**Point defects in crystals that contain niobium: maximum shift of a host atom and defect formation energy**

The table below lists the maximum shift of a host atom and defect formation energy of 15 point defects in crystals that contain niobium, all calculated with SevenNet-l3i5 in SevenNet.

| crystal | crystal structure | defect | max. shift of a host atom (Å) | defect formation energy (eV) |
|---|---|---|---|---|
| Ti3NbO8 | Cmmm | Ti vacancy (site 1 of 2), cell of 23 atoms | 0.264 | 9.403 |
| TaNb2N3 | P-6m2 | Nb vacancy, +1.5% biaxial strain in the (0001) plane, cell of 23 atoms | 0.116 | 3.261 |
| Nb3Sn | Pm-3n | Sn-on-Nb antisite, cell of 32 atoms | 0.100 | 1.690 |
| K2TaNbO6 | Pm | O vacancy (site 5 of 5), cell of 29 atoms | 0.316 | 5.182 |
| LiNbO2 | P6_3/mmc | H interstitial, +1% biaxial strain in the (0001) plane, cell of 33 atoms | 0.112 | 1.913 |
| HfNbO4 | P-4m2 | Hf-on-Nb antisite, cell of 24 atoms | 0.102 | -3.579 |
| NbN | Amm2 | N vacancy, −0.75% biaxial strain in the (11-20) plane, cell of 31 atoms | 0.053 | 1.268 |
| Ba2LaNbO6 | I4/m | La vacancy, cell of 39 atoms | 0.604 | 11.033 |
| TiTaNbC3 | Pm | O interstitial, cell of 25 atoms | 0.238 | 2.340 |
| NaLiTaNbO6 | C2 | Cu interstitial, cell of 31 atoms | 0.127 | 2.087 |
| TaNbW2 | P2/m | Nb vacancy, cell of 31 atoms | 0.126 | 2.562 |
| NbMo2 | CdI2 type | Nb-on-Mo antisite, cell of 27 atoms | 0.037 | -0.316 |
| NbSiC2 | P6_3mc | Si-on-Nb antisite, cell of 32 atoms | 0.252 | -0.654 |
| TaNbO5 | P2_1/m | Ta vacancy, cell of 27 atoms | 0.793 | 17.329 |
| TaNb5AsP5 | Cm | P vacancy (site 1 of 5), cell of 35 atoms | 0.066 | 3.341 |

The maximum shift of a host atom ranges from 0.037 Å for the Nb-on-Mo antisite in NbMo2 up to 0.793 Å for the Ta vacancy in TaNbO5. In most cases a higher defect formation energy goes with a larger maximum shift of a host atom. The P vacancy in TaNb5AsP5 and the Si-on-Nb antisite in NbSiC2 are a case where the tendency fails, since the P vacancy in TaNb5AsP5 has the higher defect formation energy (3.341 eV compared with -0.654 eV) but a maximum shift of a host atom that is smaller (0.066 Å compared with 0.252 Å). The defect energies are for neutral defects, with atoms exchanged with the pure elements.